## Density and volume per atom for a set of crystals of space group Im-3m

The following table summarises the density and volume per atom of 7 crystals of space group Im-3m, each calculated with PBE as implemented in the unnamed plane-wave code.

```
crystal  density (g/cm³)  volume per atom (Å³)
Bi3F                 8.8                 30.42
Li5Cl3               1.5                 19.04
Pt4As               15.6                 18.17
SiS3                 3.0                 17.22
W7Si                17.3                 15.76
Ni3Si                6.7                 12.73
TaF4                 7.5                 11.33
```

The largest volume per atom in the table belongs to Bi3F, with 30.42 Å³, and the smallest volume per atom to TaF4, with 11.33 Å³. For these crystals, the density and the volume per atom appear to vary independently of each other. The density of a crystal is its mean atomic mass divided by its volume per atom. With the mass in u and the volume in Å³, multiplying by 1.6605 gives the density in g/cm³.